The table lists the densities of states near the Fermi level of 15 crystals of three elements, calculated with OFR2 in VASP 6.6.1. Prior to these calculations, all structures were relaxed using r2SCAN. The mean atomic mass is not a calculated result but follows directly from the chemical formula.

| crystal | structure | DOS within 0.2 eV of the Fermi level (states/eV per atom) | mean atomic mass (u) |
|---|---|---|---|
| Ga3In2Sb5 | R3m | 0.0 | 104.76 |
| SiGe2Pb3 | P3m1 | 0.1 | 132.49 |
| Cd4HgO5 | I4/m | 0.2 | 73.02 |
| ScAsS2 | C2/c | 0.2 | 46.00 |
| LuGa5Co | P4/mmm | 0.3 | 83.22 |
| InAgSe2 | R-3m | 0.3 | 95.16 |
| Ca2Ti2O5 | P4/mmm | 0.3 | 28.43 |
| Hf2SiGe3 | C2 | 0.3 | 100.49 |
| BaMn3O4 | Cmmm | 0.3 | 45.77 |
| ScPS2 | C2/c | 0.4 | 35.01 |
| ZnCuTe2 | P3m1 | 0.5 | 96.03 |
| Ta3WMo2 | P4/mmm | 0.7 | 153.10 |
| Ca2Ni2O5 | P4/mmm | 0.7 | 30.84 |
| Nb2Co3Mo | R-3m | 1.1 | 76.43 |
| Nb2Fe3Mo | R-3m | 1.3 | 74.88 |

Among the crystals listed, Nb2Fe3Mo has the highest density of states near the Fermi level (1.3 states/eV per atom) and Ga3In2Sb5 the lowest (0.0 states/eV per atom). For these crystals, mean atomic mass and density of states near the Fermi level vary largely independently of one another. For the 3 crystals that contain molybdenum, the density of states near the Fermi level averages 1.0 states/eV per atom. The remaining crystals average 0.3 states/eV per atom.